# Maximum shift of a host atom, outward shift of the neighbours and maximum gap near the Fermi level of point defects in crystals that contain gallium

Calculations with PBEsol in GPAW yielded the maximum shift of a host atom, outward shift of the neighbours and maximum gap near the Fermi level of 18 point defects in crystals that contain gallium, which are listed below.

| crystal | crystal structure | defect | max. shift of a host atom (Å) | mean outward shift of neighbours (Å) | max. gap near the Fermi level (eV) |
|---|---|---|---|---|---|
| AlGa5Sb2As4 | Cm | Ga vacancy (site 4 of 5), cell of 23 atoms | 0.21 | −0.2 | 0.275 |
| Ga3AlAs4 | I-42m | As-on-Al antisite, cell of 40 atoms | 0.13 | 0.1 | 0.288 |
| GaInAs2 | R3m | As-on-Ga antisite, cell of 28 atoms | 0.17 | 0.1 | 0.403 |
| AlGa5As6 | Pm | Ga vacancy (site 1 of 5), cell of 23 atoms | 0.30 | −0.2 | 0.505 |
| Ga6Te3SeS2 | – | S vacancy, sheet, cell of 35 atoms | 0.21 | −0.2 | 0.516 |
| Al2GaInSe6 | R3 | Se vacancy (site 1 of 2), cell of 29 atoms | 1.15 | −0.1 | 0.619 |
| Ga2CS | Cm | C vacancy, +3.6% biaxial strain in the (10-10) plane, cell of 31 atoms | 0.26 | 0.0 | 0.625 |
| Ga5CuSe8 | P-42m | Cu-on-Ga antisite (site 2 of 2), cell of 28 atoms | 0.08 | 0.0 | 0.635 |
| Al3GaP4 | P-43m | P-on-Ga antisite, cell of 32 atoms | 0.01 | 0.0 | 0.673 |
| Ga4Se3S | – | Se-on-Ga antisite (site 4 of 4), sheet, cell of 32 atoms | 0.44 | 0.2 | 0.698 |
| Al5Ga3Te4Se4 | – | Se vacancy (site 2 of 3), sheet, cell of 31 atoms | 1.11 | 0.2 | 0.835 |
| AlGaAg2Se4 | I-4 | Ag vacancy (site 2 of 2), cell of 31 atoms | 0.22 | −0.2 | 0.852 |
| AlGa2As3 | Imm2 | Al-on-Ga antisite, cell of 30 atoms | 0.01 | 0.0 | 0.956 |
| GaAlAs2 | Cm | Al-on-Ga antisite (site 2 of 4), cell of 32 atoms | 0.01 | 0.0 | 1.120 |
| Zn2GaCuS4 | I-42m | S vacancy, cell of 31 atoms | 0.63 | −0.1 | 1.214 |
| NaGaSe2 | I4/mcm | Se vacancy, cell of 31 atoms | 0.30 | −0.2 | 1.243 |
| Ga4TeSeS2 | – | Te-on-Se antisite, sheet, cell of 32 atoms | 0.07 | 0.1 | 1.303 |
| AlGaF6 | P4/mmm | Al-on-Ga antisite, cell of 32 atoms | 0.06 | −0.1 | 5.232 |

The maximum gap near the Fermi level ranges from 0.275 eV for the Ga vacancy in AlGa5Sb2As4 to 5.232 eV for the Al-on-Ga antisite in AlGaF6. No clear relation between the maximum shift of a host atom and the maximum gap near the Fermi level is apparent in these data.